# Table of surface energy and minimum direct gap for films with (0001) faces

Listed below are 8 films with (0001) faces with their surface energy and minimum direct gap, all calculated with PBEsol using FLEUR.

| crystal | crystal structure | film | surface energy (J/m²) | minimum direct gap (eV) |
|---|---|---|---|---|
| CaMg2Sb2(0001) | P-3m1 | 7.5 Å | 0.587 | 1.6 |
| Lu2O3(0001) | P-3m1 | 11.4 Å | 0.892 | 3.7 |
| SrCd2As2(0001) | P-3m1 | 14.7 Å | 0.514 | 0.2 |
| RbSn3(0001) | P6_3/mmc | 10.7 Å | 0.276 | 0.4 |
| La2O3(0001) | P-3m1 | 18.1 Å | 0.761 | 3.9 |
| Li3Bi(0001) | P6_3/mmc | 4.2 Å | 0.401 | 0.9 |
| Na3P(0001) | P6_3/mmc | 13.2 Å | 0.353 | 0.5 |
| In2O3(0001) | R-3c | 9.7 Å | 1.174 | 1.4 |

Most crystals with a higher surface energy also show a larger minimum direct gap. The tendency does not hold for SrCd2As2(0001) and Na3P(0001). Although SrCd2As2(0001) has a higher surface energy, 0.514 J/m² against 0.353 J/m², its minimum direct gap of 0.2 eV is smaller than the 0.5 eV of Na3P(0001).